Crystals of three elements compared by Fermi velocity and density of states near the Fermi level

For this exercise we calculated the Fermi velocity and density of states near the Fermi level of 10 crystals of three elements with LDA, using FLEUR MaX-R8.1, and collected the results in the table. The structures used here were not relaxed with the same method: they had been relaxed with PBEsol beforehand. The mean atomic mass in the table is not a result of the calculations. It follows from the formula alone.

| crystal | mean Fermi velocity (×10⁵ m/s) | DOS within 0.2 eV of the Fermi level (states/eV per atom) | mean atomic mass (u) |
|---|---|---|---|
| TiMoC (P3m1) | 2.08 | 0.65 | 52 |
| MnFeMo2 (P4/mmm) | 2.43 | 1.29 | 76 |
| TiCrC2 (R-3m) | 2.87 | 0.48 | 31 |
| MoSiC2 (R3m) | 3.12 | 0.40 | 37 |
| TiMoSi (P3m1) | 3.18 | 0.63 | 57 |
| ScVMo2 (P2/m) | 3.79 | 1.01 | 72 |
| TaMoC2 (P-3m1) | 3.91 | 0.57 | 75 |
| CuIrW2 (Pmm2) | 4.06 | 0.64 | 156 |
| TiCdBi2 (R-3m) | 4.86 | 0.73 | 145 |
| SrCuO2 (P4/mmm) | 6.67 | 0.18 | 46 |

Compare the mean atomic mass with the density of states near the Fermi level: where one is higher, the other is usually higher too. TaMoC2 and TiMoC go against this. The mean atomic mass is higher for TaMoC2 (75 u) than for TiMoC (52 u), whereas the density of states near the Fermi level of TaMoC2, 0.57 states/eV per atom, is lower than that of TiMoC, 0.65 states/eV per atom.